For 11 crystals of three elements, the table gives the Young's modulus, elastic constant C11 and elastic constant C33. These are calculated values, obtained with PET-OMat-S in UPET.

```
crystal            Young's modulus (GPa)  C11 (GPa)  C33 (GPa)
Ta6PdPt (P4/mmm)                   162.2     283.29      250.2
Cu2SbBr (R-3m)                      49.7      85.26      101.6
InCuSn2 (P-6m2)                     33.2      70.14       65.7
Ge2SnPb (P-4m2)                     57.6      76.69       60.3
TiTa2Mo3 (P4/mmm)                   83.3     293.97      287.7
Al2GaP3 (P3m1)                     120.6     153.03      161.6
Pt4GeS5 (R-3m)                      84.0     160.35      122.9
Ga2Cu2Pt (R3m)                      70.0     139.31      200.8
Ca3Gd2Mg3 (R-3m)                    31.3      49.87       55.8
NbAl2Co (P4/mmm)                   189.0     217.74      248.1
GaAuTe2 (R3m)                       32.5      64.54       66.4
```

There is a general tendency for a higher Young's modulus to go with a higher elastic constant C11. Do not expect it to hold for every pair. There are exceptions, Al2GaP3 among them. Its Young's modulus (120.6 GPa) is higher than that of TiTa2Mo3 (83.3 GPa), while its elastic constant C11 (153.03 GPa) is lower than that of TiTa2Mo3 (293.97 GPa). At 189.0 GPa, NbAl2Co tops the table in Young's modulus, while Ca3Gd2Mg3 sits at the bottom with 31.3 GPa. A similar Young's modulus does not guarantee a similar elastic constant C11. Compare TiTa2Mo3 (83.3 GPa, 293.97 GPa) with Pt4GeS5 (84.0 GPa, 160.35 GPa).